### Crystals of three elements: volume per atom and band gap

Below are volume per atom and band gap of 8 crystals of three elements. None of the values is measured. They were computed in VASP with r2SCAN+D4. The formula determines the mean atomic mass. No calculation was involved.

| crystal | mean atomic mass (u) | volume per atom (Å³) | band gap (eV) |
|---|---|---|---|
| SrHF (half-Heusler) | 35.88 | 16.27 | 4.91 |
| MgSiAs2 (Pna2_1) | 50.56 | 23.22 | 1.77 |
| InAlN2 (P-4m2) | 42.45 | 12.69 | 1.60 |
| InAlSb2 (P3m1) | 96.33 | 31.91 | 0.90 |
| Ga2SbP (P3m1) | 73.05 | 24.09 | 0.00 |
| AgSbSe2 (P4/mmm) | 96.89 | 23.17 | 0.00 |
| In3Sb2N (Immm) | 100.33 | 23.22 | 0.00 |
| InAgSe2 (R-3m) | 95.16 | 22.25 | 0.00 |

Split the table by whether the crystals contain antimony. The 4 that do average 0.23 eV in band gap. The rest average 2.07 eV. Sorting by mean atomic mass roughly reverses the order by band gap. The crystals with a higher mean atomic mass mostly show a smaller band gap. InAlSb2 and Ga2SbP form an exception. InAlSb2 has a higher mean atomic mass (96.33 u against 73.05 u). Its band gap is larger all the same (0.90 eV against 0.00 eV).